The table lists the band gap, mean nearest-neighbour distance and formation energy of 14 crystals of space group C2/m, calculated with PBE+D3(BJ) in the unnamed code. The mean atomic mass was derived from the formula rather than computed.

```
crystal,band gap (eV),mean atomic mass (u),mean nearest-neighbour distance (Å),formation energy (eV/atom)
Ba2LaNbO6,3.2,60.2,2.1799,-3.0948
Ga4GeO8,2.2,36.9,1.8666,-1.8453
NbS2Br2,1.3,63.4,2.3952,-1.0412
Ti3Br2Cl4F6,0.9,37.3,2.0862,-2.4084
WMoSe4,0.8,99.3,2.5292,-0.6219
Sb2S3,0.8,67.9,2.5131,-0.3468
NbBr4,0.8,82.5,2.5369,-1.1286
Sn2SeS3,0.8,68.8,2.5959,-0.4953
PtSn2Se2S4,0.2,79.9,2.4942,-0.4919
P2Se3,0.2,59.8,2.3776,-0.0100
ReMoS4,0.0,68.4,2.3849,-0.7236
InSbTe3,0.0,123.9,2.8937,-0.1208
HfTeSe,0.0,128.4,2.7330,-1.0657
Hf3TiSe8,0.0,101.3,2.6214,-1.2644
```

Crystals with a higher mean atomic mass mostly had a larger mean nearest-neighbour distance as well. This did not hold for WMoSe4 and Sn2SeS3. WMoSe4 had a higher mean atomic mass (99.3 u, against 68.8 u for Sn2SeS3), and yet its mean nearest-neighbour distance was smaller: 2.5292 Å against 2.5959 Å. Of all entries, the mean nearest-neighbour distance was largest for InSbTe3 (2.8937 Å) and smallest for Ga4GeO8 (1.8666 Å).

PBE+D3(BJ) usually gives band gaps below the measured ones.